### A table of work function and density of states near the Fermi level for films with (0001) faces

Below are the work function and density of states near the Fermi level of 16 films with (0001) faces, obtained from r2SCAN calculations in VASP.

\begin{tabular}{lrrrr}
\hline
crystal & crystal structure & film & work function (eV) & DOS within 0.2 eV of the Fermi level (states/eV per atom) \\
\hline
Sn(0001) & P6\_3/mmc & 22.7 Å, H-capped & 4.481 & 0.019 \\
Sb(0001) & R-3m & 14.7 Å & 4.240 & 0.099 \\
Ir3W(0001) & P6\_3/mmc & 8.8 Å & 5.376 & 0.697 \\
Ag3Au2(0001) & R-3m & 11.8 Å & 4.555 & 0.273 \\
AgAu2(0001) & CdI2 type & 21.1 Å & 4.994 & 0.272 \\
PaPt3(0001) & P6\_3/mmc & 5.0 Å & 4.778 & 0.434 \\
Cu3Sn(0001) & P6\_3/mmc & 4.3 Å & 4.439 & 0.507 \\
Hf(0001) & hcp & 12.5 Å & 4.517 & 1.096 \\
NbMo3(0001) & R-3m & 4.6 Å & 3.568 & 1.119 \\
Ti4Al3(0001) & P6\_3/m & 4.5 Å & 4.376 & 1.471 \\
Zr3N2(0001) & R-3c & 5.2 Å & 4.553 & 0.980 \\
Ga(0001) & R-3m & 12.3 Å & 4.604 & 0.428 \\
TiNi3(0001) & P6\_3/mmc & 10.3 Å & 5.108 & 0.898 \\
Ni3S2(0001) & R32 & 4.7 Å & 5.385 & 1.161 \\
Li(0001) & R-3m & 14.9 Å & 3.302 & 0.492 \\
BaMo3Te3(0001) & P6\_3/m & 9.1 Å & 3.323 & 0.386 \\
\hline
\end{tabular}

Ni3S2(0001) has the largest work function in the table, at 5.385 eV, and Li(0001) the smallest, at 3.302 eV. Across the table, the work function varies without evident dependence on the density of states near the Fermi level.